Here we compare 16 crystals that contain silver in terms of their densities of states near the Fermi level. The values were computed with LDA, using FLEUR MaX-R8.1. The geometries used here come from an earlier relaxation with PBE. Only the mean atomic mass is not a calculated quantity here. It is determined by the chemical formula.

| crystal | structure | mean atomic mass (u) | DOS within 0.2 eV of the Fermi level (states/eV per atom) |
|---|---|---|---|
| Al2Cu3Ag3 | R-3m | 71.0 | 0.3 |
| CoAg | WC type | 83.4 | 1.4 |
| CoAg | R-3m | 83.4 | 1.3 |
| Zn6AgAu | R-3m | 87.1 | 0.2 |
| VAg3 | Cu3Au type | 93.6 | 0.8 |
| In3NiAg | P3m1 | 102.2 | 0.3 |
| Co2AgIr | P3m1 | 104.5 | 0.9 |
| AgAuO | half-Heusler | 106.9 | 1.0 |
| InCd2Ag4Pd | R-3m | 109.7 | 0.3 |
| InAg2 | P6_3/mmc | 110.2 | 0.3 |
| Ag2Sn3 | P-3m1 | 114.4 | 0.5 |
| Ag2Hg | P6/mmm | 138.8 | 0.3 |
| Ag2Hg | P-6m2 | 138.8 | 0.3 |
| In2Ag2Au3Sn2 | Imm2 | 141.5 | 0.4 |
| Ag2AuIr | Pmm2 | 151.2 | 0.7 |
| AgAu2Sn | F-43m | 155.1 | 0.3 |

- In this table, the mean atomic mass and the density of states near the Fermi level show no clear relation to each other.
- The density of states near the Fermi level is highest for CoAg (WC type) (1.4 states/eV per atom) and lowest for Zn6AgAu (0.2 states/eV per atom).
- Averaged over the 3 crystals that contain cobalt, the density of states near the Fermi level is 1.2 states/eV per atom, compared with 0.4 states/eV per atom for the remaining ones.